The table gives the density of states near the Fermi level and mean nearest-neighbour distance calculated for 11 crystals that contain zirconium. The calculations were performed with GPAW at the LDA level. The values of the mean atomic mass follow from the formula of each crystal and are not computed quantities.

```
crystal        structure  mean atomic mass (u)  DOS within 0.2 eV of the Fermi level (states/eV per atom)  mean nearest-neighbour distance (Å)
ZrTiN2             P-6m2                    42                                                       0.26                                2.158
ZrTiSi2           P2_1/m                    49                                                       0.29                                2.512
ZrTiMo2Si4          Pmm2                    55                                                       0.51                                2.558
ZrAlCu2          Heusler                    61                                                       0.31                                2.646
Zr3Co3Si2Ge          P-6                    64                                                       0.72                                2.490
ZrCo2        cubic Laves                    70                                                       1.17                                2.520
ZrHfC2          I4_1/amd                    73                                                       0.14                                2.295
ZrTiW2Si4           Pmm2                    77                                                       0.42                                2.568
YZrHf2              Pmm2                   134                                                       0.80                                3.108
Zr3Hf4Sn            Pmm2                   138                                                       0.91                                3.043
ZrZnIr4            F-43m                   154                                                       0.78                                2.688
```

Of all entries, YZrHf2 shows the largest mean nearest-neighbour distance (3.108 Å) and ZrTiN2 the smallest (2.158 Å). A higher mean atomic mass is generally accompanied by a larger mean nearest-neighbour distance, although the trend is not strict. A deviation is observed for ZrHfC2 compared with ZrTiMo2Si4. Its mean atomic mass is higher (73 u against 55 u), but its mean nearest-neighbour distance (2.295 Å) is smaller than that of ZrTiMo2Si4 (2.558 Å).